Computed effective electron mass and Poisson's ratio for crystals that contain hafnium

The table lists the calculated effective electron mass and Poisson's ratio of 10 crystals that contain hafnium, obtained at the PBE+D3(BJ) level with GPAW. The calculations left open whether all of these crystals could be made. A few existed only as predictions on paper.

| crystal | electron mass (mₑ) | Poisson's ratio |
|---|---|---|
| HfSnS4 (P-3m1) | 0.45 | 0.2261 |
| HfS2 (P6_3mc) | 0.56 | 0.2453 |
| HfPtSe3S (Cm) | 0.49 | 0.2873 |
| ZrHfSeS3 (P3m1) | 0.51 | 0.2143 |
| Hf2Se3S (P-3m1) | 0.39 | 0.2092 |
| HfPtSe2S2 (Pm) | 0.49 | 0.2505 |
| Hf2Se3S (P3m1) | 0.44 | 0.2089 |
| HfSeS (P3m1) | 0.50 | 0.2103 |
| HfS2 (CdI2 type) | 0.56 | 0.2112 |
| HfSnSe3S (P3m1) | 0.39 | 0.2313 |

The Poisson's ratio ranged from 0.2089 for Hf2Se3S (P3m1) to 0.2873 for HfPtSe3S. Across these crystals, the Poisson's ratio and the effective electron mass appeared to vary independently. Hf2Se3S (P-3m1) and HfSeS had nearly the same Poisson's ratio, 0.2092 and 0.2103, but clearly different effective electron masses: 0.39 mₑ and 0.50 mₑ.